Calculated density of states near the Fermi level and work function of films that contain carbon

The table lists the density of states near the Fermi level and work function of 9 films that contain carbon, calculated with PBE in GPAW. The geometries used here were relaxed with PBEsol in a separate step.

```
crystal	crystal structure	film	DOS within 0.2 eV of the Fermi level (states/eV per atom)	work function (eV)
SiC(10-10)	NiAs type	7.4 Å	0.411	6.0
Si13Sn2C5(11-20)	–	8 Å, Sn at the surface	0.264	4.0
YNi2B2C(100)	I4/mmm	7.0 Å	0.481	4.1
Zr3Nb2C5(110)	–	8 Å, Nb at the surface	0.445	4.2
Si3Ge2C(100)	I-4m2	5.4 Å	0.427	4.9
V2CO(11-20)	R-3m	4.4 Å	0.846	4.0
AlInCO(11-20)	P3m1	5.1 Å	0.332	4.2
SiGePbC(11-20)	R3m	5.7 Å	0.546	4.5
Si3GeC2(100)	I-4m2	9.8 Å	0.133	4.5
```

The 5 crystals that contain silicon have a mean work function of 4.8 eV, the others one of 4.1 eV. The work function and the density of states near the Fermi level show no clear relation in this table.